**Exercise on crystals that contain aluminium: density and elastic constant C12**

For this exercise we calculated the density and elastic constant C12 of 6 crystals that contain aluminium with r2SCAN, using VASP, and collected the results in the table.

\begin{tabular}{lrr}
\hline
crystal & density (g/cm³) & C12 (GPa) \\
\hline
BaAlSi (P-6m2) & 3.828 & 31.7 \\
AlCuHg2Se4 (I-4) & 6.634 & 51.6 \\
Ti3AlC (Pm-3m) & 4.180 & 75.8 \\
Al2Co (antifluorite) & 4.251 & 86.5 \\
TiAlFeCo (F-43m) & 6.583 & 107.4 \\
AlPt (P2\_13) & 12.711 & 146.6 \\
\hline
\end{tabular}

Crystals with a higher elastic constant C12 mostly have a higher density as well, although this is a tendency rather than a strict rule. The tendency does not hold for Al2Co and AlCuHg2Se4. The elastic constant C12 of Al2Co is higher, 86.5 GPa against 51.6 GPa, but its density, 4.251 g/cm³, is lower than that of AlCuHg2Se4, 6.634 g/cm³. Of the crystals in the table, AlPt has the highest density, 12.711 g/cm³, and BaAlSi has the lowest, 3.828 g/cm³.